The formation energy and density of states near the Fermi level of crystals of space group Pmn2_1

The following table lists 7 crystals of space group Pmn2_1 together with their formation energy and density of states near the Fermi level, values that were obtained from PBE calculations carried out in GPAW 26.7.0. It should be kept in mind that the mean atomic mass is determined by the formula and is not an outcome of the calculations.

| crystal | formation energy (eV/atom) | DOS within 0.2 eV of the Fermi level (states/eV per atom) | mean atomic mass (u) |
|---|---|---|---|
| WBiSb | 0.56 | 0.54 | 172 |
| SiGe2Pb | 0.18 | 0.10 | 95 |
| CoSbS | -0.36 | 0.18 | 71 |
| Mo2AsP | -0.42 | 0.57 | 74 |
| CoPtSiGe | -0.44 | 0.27 | 89 |
| TiAlPdAs | -0.52 | 0.63 | 64 |
| ScNbB2 | -0.63 | 0.59 | 40 |

In most cases, a crystal whose formation energy is higher than that of another has the lower density of states near the Fermi level of the two, though some pairs depart from this pattern. WBiSb runs against this tendency: its formation energy of 0.56 eV/atom is higher than that of CoSbS (-0.36 eV/atom), yet its density of states near the Fermi level, 0.54 states/eV per atom, is higher than the 0.18 states/eV per atom found for CoSbS. Within this set, TiAlPdAs has the highest density of states near the Fermi level, at 0.63 states/eV per atom, whereas SiGe2Pb has the lowest density of states near the Fermi level, at 0.10 states/eV per atom.